**Computed density of states near the Fermi level and work function across films with (11-20) faces**

None of the values below were measured. The density of states near the Fermi level and work function of these 11 films with (11-20) faces were calculated with rev-vdW-DF2 in CP2K. Structural relaxation was done beforehand, with PBEsol.

| crystal | crystal structure | film | DOS within 0.2 eV of the Fermi level (states/eV per atom) | work function (eV) |
|---|---|---|---|---|
| BaSi2(11-20) | – | 10 Å, Ba at the surface | 0.31 | 3.3 |
| BaPdAs(11-20) | – | 9 Å, Pd at the surface | 0.74 | 3.4 |
| TaNbN(11-20) | P3m1 | 6.2 Å | 0.77 | 3.9 |
| TiSe(11-20) | – | 8 Å, Se at the surface | 0.81 | 4.0 |
| Ba3Y2Si10(11-20) | – | 10 Å, Y at the surface | 0.44 | 4.5 |
| HfB2(11-20) | – | 8 Å, Hf at the surface | 0.44 | 4.7 |
| Mg2Hf3B10(11-20) | – | 8 Å, Mg at the surface | 0.24 | 4.7 |
| VP(11-20) | NiAs type | 12.4 Å | 0.78 | 4.7 |
| NiPdSi4(11-20) | R-3m | 7.9 Å | 0.28 | 4.8 |
| IrRu(11-20) | R-3m | 4.0 Å | 1.12 | 4.9 |
| CoNiSi4(11-20) | R-3m | 7.5 Å | 0.39 | 5.1 |

Looking at work function alone, CoNiSi4(11-20) leads with 5.1 eV, and BaSi2(11-20) trails with 3.3 eV. Knowing the density of states near the Fermi level of a crystal here says little about its work function. Split the table in two. The 3 crystals that contain barium average 3.7 eV in work function, the remainder 4.6 eV.